## Band gap and lattice parameter a across crystals of space group F-43m that contain ruthenium

The table below lists band gap and lattice parameter a for 8 crystals of space group F-43m that contain ruthenium, all calculated with HSE06 in the unnamed code.

```
crystal	band gap (eV)	a (Å)
BaCaInRuO6	2.39	8.0818
BaCaGaRuO6	2.07	7.8248
BaCaAlRuO6	1.83	7.7220
BaCaRuBO6	1.45	7.4757
TiCu4Ru	0.00	6.7222
NbRuMo2	0.00	6.2697
Fe2RuSn	0.00	6.1466
FeCoRuGe	0.00	5.8674
```

Roughly speaking, lattice parameter a follows band gap: a larger band gap mostly goes with a larger lattice parameter a.